**Films with (001) faces: mean nearest-neighbour distance and ionisation energy**

We calculated the mean nearest-neighbour distance and ionisation energy of 14 films with (001) faces. The method was PBE. The program was VASP 6.6.1. The results are collected in the table below.

```
crystal       crystal structure                     film  mean nearest-neighbour distance (Å)  ionisation energy (eV)
Hg(001)                       –   8 Å, Hg at the surface                               3.5337                    5.37
CsCl(001)                     –  11 Å, Cs at the surface                               3.5080                    5.77
LaAs(001)             rock salt                    6.2 Å                               2.9834                    3.65
NaMgAs(001)              P4/nmm                   21.6 Å                               2.8325                    3.00
AgCl(001)             rock salt                   14.0 Å                               2.7790                    5.52
MgZnS2(001)                   –  10 Å, Zn at the surface                               2.4882                    5.65
YN(001)               rock salt                    7.4 Å                               2.3732                    3.17
SrSnO3(001)                Pnma                    8.7 Å                               2.1385                    5.84
HfO2(001)              I4_1/amd                    5.3 Å                               2.0597                    5.87
AlBiO3(001)                C2/m                   13.5 Å                               1.9894                    5.04
ZnSnO3(001)                C2/m                   12.0 Å                               1.9743                    7.64
MgTa2O6(001)           P4_2/mnm                    9.3 Å                               1.8957                    7.57
TaAlO4(001)                P2/c                    7.4 Å                               1.8774                    6.60
SiO2(001)              P4_12_12                    7.1 Å                               1.5890                    8.09
```

Let us start with the ionisation energy. SiO2(001) has the highest ionisation energy in the table, at 8.09 eV. NaMgAs(001) has the lowest, at 3.00 eV. There is a tendency in the table. Crystals with a larger mean nearest-neighbour distance generally show a lower ionisation energy. It holds for most crystals, but not necessarily for all. The trend has exceptions, and CsCl(001) and YN(001) are one example. CsCl(001) has a larger mean nearest-neighbour distance than YN(001) (3.5080 Å versus 2.3732 Å). Still, the ionisation energy of CsCl(001) is higher (5.77 eV versus 3.17 eV). The same kind of exception appears with Hg(001) and NaMgAs(001). With 3.5337 Å, Hg(001) has the larger mean nearest-neighbour distance of the two, since NaMgAs(001) has 2.8325 Å. Its ionisation energy, however, is higher. It is 5.37 eV for Hg(001) and 3.00 eV for NaMgAs(001). The mean nearest-neighbour distance hardly differs between NaMgAs(001) (2.8325 Å) and AgCl(001) (2.7790 Å). The ionisation energy differs clearly: 3.00 eV for NaMgAs(001), 5.52 eV for AgCl(001). Some crystals contain oxygen. There are 7 of them. On average, their ionisation energy is 6.66 eV. For the others, the average is 4.59 eV.